Calculated maximum zone-centre phonon frequency without LO shift and volume per atom across crystals of space group Fm-3m

For 20 crystals of space group Fm-3m, the maximum zone-centre phonon frequency without LO shift and volume per atom listed here were calculated with SevenNet-0, using SevenNet. Unlike the other columns, the mean atomic mass comes from the formula, not from the calculations.

| crystal | max. phonon at Γ, no LO shift (cm⁻¹) | volume per atom (Å³) | mean atomic mass (u) |
|---|---|---|---|
| YSn3 | 80.1 | 27.2 | 111.3 |
| Cs2InAuBr6 | 137.8 | 35.1 | 105.7 |
| Cs2InAgBr6 | 155.6 | 35.4 | 96.8 |
| Cs2InCuBr6 | 144.2 | 32.7 | 92.4 |
| NaPb2S6I | 356.7 | 24.9 | 75.7 |
| Cs2AgAsCl6 | 252.8 | 29.8 | 66.1 |
| Ba2ZrHfO6 | 781.5 | 15.1 | 64.0 |
| Ba2TiTaO6 | 640.7 | 13.7 | 59.9 |
| TiAlBi2O6 | 703.4 | 11.9 | 58.9 |
| Ba2ZrRuO6 | 736.4 | 14.3 | 56.3 |
| Sr2CrPbO6 | 603.5 | 13.6 | 53.0 |
| Ce2ZrNiO6 | 826.1 | 13.3 | 52.6 |
| Ba2FeMoO6 | 744.6 | 14.1 | 52.2 |
| V3Cr | 124.8 | 12.8 | 51.2 |
| Ba2CaMoO6 | 776.5 | 15.4 | 50.7 |
| La2AlFeO6 | 728.7 | 11.7 | 45.7 |
| BaTi2SnO6 | 747.2 | 12.7 | 44.8 |
| Mg2ZrHfO6 | 921.0 | 13.8 | 41.4 |
| Sr2CaMoO6 | 814.3 | 14.6 | 40.7 |
| Mg2OsH6 | 2499.0 | 8.3 | 27.2 |

In general, a higher maximum zone-centre phonon frequency without LO shift goes with a lower mean atomic mass, though not in every case. An exception appears with Ba2ZrHfO6 and V3Cr. Although Ba2ZrHfO6 has the higher maximum zone-centre phonon frequency without LO shift (781.5 cm⁻¹ against 124.8 cm⁻¹), its mean atomic mass of 64.0 u is higher than the 51.2 u of V3Cr. In the comparison of Ce2ZrNiO6 with La2AlFeO6, the tendency is also broken. Here Ce2ZrNiO6 shows the higher maximum zone-centre phonon frequency without LO shift, 826.1 cm⁻¹ as opposed to 728.7 cm⁻¹, but a mean atomic mass of 52.6 u that is higher than the 45.7 u of La2AlFeO6. In the series Cs2InCuBr6 144.2 cm⁻¹, Cs2InAgBr6 155.6 cm⁻¹, Cs2InAuBr6 137.8 cm⁻¹, the maximum zone-centre phonon frequency without LO shift follows no steady direction. Averaged over the 4 crystals that contain caesium, the maximum zone-centre phonon frequency without LO shift comes to 172.6 cm⁻¹, while the others average 755.3 cm⁻¹. At the top of the range in maximum zone-centre phonon frequency without LO shift stands Mg2OsH6 with 2499.0 cm⁻¹, while YSn3, with 80.1 cm⁻¹, sits at the bottom.